For this exercise we took 14 point defects in crystals that contain hafnium and calculated their distance to the site's neighbours and substitution energy with PBE+D3(BJ), using VASP. The results are in the table.

```
crystal     crystal structure                                                              defect  mean distance to neighbours (Å)  substitution energy (eV)
ZrHf2Se3S3               P3m1                                          As-doped, cell of 36 atoms                           2.6780                      2.70
HfPtSe2S2                  Pm                                          Sb-doped, cell of 24 atoms                           2.9353                      1.34
HfSn4Se3S7                 Cm                                          As-doped, cell of 30 atoms                           2.7329                      1.53
ZrHfSe2S2               P-3m1                                          As-doped, cell of 24 atoms                           2.6703                      2.53
HfSe2               CdI2 type   P-doped, −3% biaxial strain in the (0001) plane, cell of 27 atoms                           2.5205                      1.68
Hf3TiSe8                 P2/m                                          Br-doped, cell of 24 atoms                           2.7672                     -0.36
HfS2                CdI2 type  Sc-doped, +3% biaxial strain in the (0001) plane, cell of 27 atoms                           2.5896                      0.44
ZrHfS4                  P-3m1                                          Sb-doped, cell of 24 atoms                           2.5882                      4.60
HfSeS                    P2/m   Zr-doped, −3% biaxial strain in the (100) plane, cell of 24 atoms                           2.5776                      0.10
HfTiSe4                 P-3m1                                           S-doped, cell of 24 atoms                           2.4325                     -0.37
ZrHfSeS3                   Pm                                           P-doped, cell of 24 atoms                           2.5568                      2.63
Hf2TiSe3S3               P3m1                                          As-doped, cell of 36 atoms                           2.6005                      1.51
HfW3S8                  P-6m2                                          Sc-doped, cell of 36 atoms                           2.5407                     -0.56
ZrHfSe4                 P-3m1                                           I-doped, cell of 36 atoms                           2.9755                      0.02
```

The largest distance to the site's neighbours in the table belonged to I-doped ZrHfSe4, with 2.9755 Å, and the smallest to S-doped HfTiSe4, with 2.4325 Å. In this set of crystals, the substitution energy told us little about the distance to the site's neighbours. We saw no clear pattern between them. All defects were treated as neutral, and their energies were given for atoms exchanged with the pure elements.